## Crystals of space group I-4m2 that contain phosphorus, calculated effective hole mass, band gap, density and effective electron mass

This section collects effective hole mass, band gap, density and effective electron mass for 8 crystals of space group I-4m2 that contain phosphorus. All values are my own LDA results from GPAW 26.7.0.

```
crystal    hole mass (mₑ)  band gap (eV)  density (g/cm³)  electron mass (mₑ)
Ga2BP3                0.2            0.5             3.98                 0.3
AlGa2P2N              0.3            0.6             3.99                 0.2
AlGa2As2P             0.2            1.3             4.46                 0.1
AlIn2AsP2             0.2            0.9             4.58                 0.1
AlGa2SbP2             0.2            0.6             4.33                 0.1
Al2BP3                0.3            0.7             2.58                 0.3
Al2GaAs2P             0.2            1.3             3.91                 0.3
Al2InP2N              0.2            0.3             3.93                 0.1
```

I see a general tendency for the effective electron mass to decrease as the density increases. AlGa2P2N goes against this. Its density is higher than that of Al2InP2N (3.99 g/cm³ against 3.93 g/cm³), yet its effective electron mass is larger (0.2 mₑ against 0.1 mₑ). Taking only the 3 crystals that contain arsenic, the mean density is 4.32 g/cm³, compared with 3.76 g/cm³ for all other entries. At the top end of density is AlIn2AsP2 with 4.58 g/cm³. At the bottom end is Al2BP3 with 2.58 g/cm³. LDA usually gives band gaps that are smaller than those measured.